## Table of band gap, work function and surface energy for films that contain aluminium

For 12 films that contain aluminium, the table gives band gap, work function and surface energy as calculated with PBE in Quantum ESPRESSO.

```
crystal         crystal structure    film  band gap (eV)  work function (eV)  surface energy (J/m²)
NbAlCo2(110)               P4/mmm   5.9 Å           0.00                4.30                   2.22
NbAlRu2(110)               P4/mmm   4.4 Å           0.00                4.55                   2.20
Al2CoNi(100)                 P2_1   4.6 Å           0.00                4.61                   1.82
Al4Ni3(001)                  C2/m  13.7 Å           0.00                4.40                   1.39
Al2Pd3(110)                I4/mmm   6.5 Å           0.00                4.76                   1.30
LaAl3Au(100)                 I4mm   6.6 Å           0.00                3.91                   1.21
Al4AuPd(11-20)               R-3m   4.2 Å           0.00                4.48                   1.16
Al2Au(110)           antifluorite   8.6 Å           0.00                4.70                   1.16
AlAg(001)                I4_1/amd  12.5 Å           0.00                4.51                   0.96
AlPt(110)                  P4/mmm  13.7 Å           0.00                4.82                   0.83
LiAl(110)                   Fd-3m   9.0 Å           0.00                4.08                   0.75
Ba3Al2Si2(010)               Immm  10.2 Å           0.00                2.74                   0.68
```

Here the work function says little about the surface energy. The highest surface energy in the table belongs to NbAlCo2(110), 2.22 J/m², the lowest to Ba3Al2Si2(010), 0.68 J/m². Similar work function does not mean similar surface energy: NbAlRu2(110) and Al4AuPd(11-20) have 4.55 eV and 4.48 eV, but 2.20 J/m² and 1.16 J/m².